# Table of work function, mean nearest-neighbour distance and density of states near the Fermi level for films with (001) faces that contain oxygen

This table records the work function, mean nearest-neighbour distance and density of states near the Fermi level calculated for 7 films with (001) faces that contain oxygen. SIESTA was used with revPBE throughout.

| crystal | crystal structure | film | work function (eV) | mean nearest-neighbour distance (Å) | DOS within 0.2 eV of the Fermi level (states/eV per atom) |
|---|---|---|---|---|---|
| Cu2AuO6(001) | – | 7 Å, Cu at the surface | 6.469 | 2.028 | 1.951 |
| Ag2AuO6(001) | – | 7 Å, Ag at the surface | 6.292 | 2.107 | 1.643 |
| AuO2(001) | – | 7 Å, Au at the surface | 6.179 | 2.123 | 1.277 |
| BaIrPbO4(001) | – | 13 Å, Pb at the surface | 3.286 | 2.224 | 0.600 |
| BaSrIrO4(001) | – | 13 Å, Sr at the surface | 1.991 | 2.228 | 0.554 |
| Sr2VO4(001) | I4/mmm | 19.2 Å | 1.286 | 2.140 | 0.372 |
| Ba2IrO4(001) | – | 13 Å, Ba at the surface | 1.149 | 2.248 | 0.527 |

In most cases, a higher density of states near the Fermi level went with a larger work function. The tendency did not hold for Ba2IrO4(001) and Sr2VO4(001). Ba2IrO4(001) had a density of states near the Fermi level of 0.527 states/eV per atom and a work function of 1.149 eV, while Sr2VO4(001) had 0.372 states/eV per atom and 1.286 eV, so the higher density of states near the Fermi level came with the smaller work function. The work function ranged from 1.149 eV for Ba2IrO4(001) to 6.469 eV for Cu2AuO6(001). Of the crystals in the table, 3 contain gold. Their work function averaged 6.313 eV, whereas the others averaged 1.928 eV.